Crystals of space group P1 that contain nitrogen, computed Young's modulus, lattice parameter a and lattice parameter b

The table lists the Young's modulus, lattice parameter a and lattice parameter b of 13 crystals of space group P1 that contain nitrogen, calculated with MACE-MPA-0 in MACE 0.3.16.

| crystal | Young's modulus (GPa) | a (Å) | b (Å) |
|---|---|---|---|
| Li4GeSn3N4O4 | 101 | 5.3490 | 5.7569 |
| Zn4SiGe2SnN8 | 219 | 5.2763 | 5.5748 |
| ZrHf2Ge3N8 | 129 | 5.8851 | 5.9211 |
| Zn4Si3GeN8 | 266 | 5.1224 | 5.3446 |
| Al3GaIn2N6 | 230 | 5.2898 | 5.6686 |
| YScAl2N4 | 214 | 5.3885 | 6.2313 |
| In6Sb2As2PN | 58 | 7.4240 | 7.4348 |
| Ta5NbC2N | 282 | 4.9403 | 5.3986 |
| ScAl6Ga4InN12 | 234 | 6.1200 | 6.1196 |
| SiGe3N4O2 | 153 | 5.1053 | 5.4698 |
| Mg4Si2GeSnN8 | 203 | 5.1730 | 5.5883 |
| Mg3ZnSi4N8 | 259 | 5.0389 | 5.3195 |
| SiGe3Sn4N8 | 53 | 5.4482 | 6.3530 |

- Ta5NbC2N has the highest Young's modulus in the table (282 GPa), and SiGe3Sn4N8 has the lowest Young's modulus (53 GPa).
- A larger lattice parameter b mostly goes with a lower Young's modulus in this table.
- ScAl6Ga4InN12 has a larger lattice parameter b than SiGe3N4O2 (6.1196 Å against 5.4698 Å). Its Young's modulus is nevertheless higher: 234 GPa against 153 GPa.
- YScAl2N4 and Li4GeSn3N4O4 also go against the tendency. The lattice parameter b of YScAl2N4 is larger (6.2313 Å vs. 5.7569 Å), but its Young's modulus (214 GPa) is higher than that of Li4GeSn3N4O4 (101 GPa).
- Similar lattice parameter b, different Young's modulus: Ta5NbC2N with 5.3986 Å and 282 GPa, SiGe3N4O2 with 5.4698 Å and 153 GPa.
- The 3 crystals that contain zinc have a mean Young's modulus of 248 GPa, the others one of 166 GPa.

These calculations do not show whether all of these crystals can be made. Some exist only on paper.